Density, density of states near the Fermi level and mean nearest-neighbour distance of crystals that contain cobalt

The table below gives density, density of states near the Fermi level and mean nearest-neighbour distance for 7 crystals that contain cobalt, all calculated with PBE using Quantum ESPRESSO.

| crystal | structure | density (g/cm³) | DOS within 0.2 eV of the Fermi level (states/eV per atom) | mean nearest-neighbour distance (Å) |
|---|---|---|---|---|
| Co2PdPt | P4/mmm | 12.974 | 1.2 | 2.658 |
| CoRh | P4/mmm | 10.642 | 1.2 | 2.548 |
| CoNiIr2Si4 | Pm | 9.524 | 0.3 | 2.351 |
| CoNi2Cu3 | Pmmm | 8.940 | 0.8 | 2.492 |
| Cd2Co3Ni3C2 | Pmmm | 8.810 | 0.7 | 2.069 |
| Ti3CoPd2Ge3 | Amm2 | 7.704 | 0.8 | 2.494 |
| CoSi | NiAs type | 5.827 | 0.5 | 2.319 |

I see a general tendency for a larger mean nearest-neighbour distance to go with a higher density of states near the Fermi level. One case against the trend: for CoNiIr2Si4 the mean nearest-neighbour distance is 2.351 Å and the density of states near the Fermi level is 0.3 states/eV per atom, for Cd2Co3Ni3C2 the mean nearest-neighbour distance is 2.069 Å and the density of states near the Fermi level is 0.7 states/eV per atom. The larger mean nearest-neighbour distance here comes with the lower density of states near the Fermi level. Averaged over the 3 crystals that contain nickel, the density of states near the Fermi level is 0.6 states/eV per atom, against 0.9 states/eV per atom for the rest.